### Effective electron mass and volume per atom of crystals of space group R-3m

Using GPAW 26.7.0 with PBEsol+D3(BJ), we computed the effective electron mass and volume per atom of 9 crystals of space group R-3m. The table gives the values.

```json
[
  {"crystal": "LiICl2", "electron mass (mₑ)": 1.282, "volume per atom (Å³)": 28.76},
  {"crystal": "NaICl2", "electron mass (mₑ)": 0.865, "volume per atom (Å³)": 27.10},
  {"crystal": "AgHF2", "electron mass (mₑ)": 0.543, "volume per atom (Å³)": 13.59},
  {"crystal": "LiAlO2", "electron mass (mₑ)": 0.523, "volume per atom (Å³)": 7.96},
  {"crystal": "NaInCl4", "electron mass (mₑ)": 0.433, "volume per atom (Å³)": 22.66},
  {"crystal": "LiGaO2", "electron mass (mₑ)": 0.396, "volume per atom (Å³)": 8.85},
  {"crystal": "K2BrCl", "electron mass (mₑ)": 0.390, "volume per atom (Å³)": 30.55},
  {"crystal": "Cs2BrCl", "electron mass (mₑ)": 0.370, "volume per atom (Å³)": 41.43},
  {"crystal": "B6O", "electron mass (mₑ)": 0.336, "volume per atom (Å³)": 7.18}
]
```

The effective electron mass was largest for LiICl2 (1.282 mₑ) and smallest for B6O (0.336 mₑ). We found no clear connection between the volume per atom and the effective electron mass of these crystals.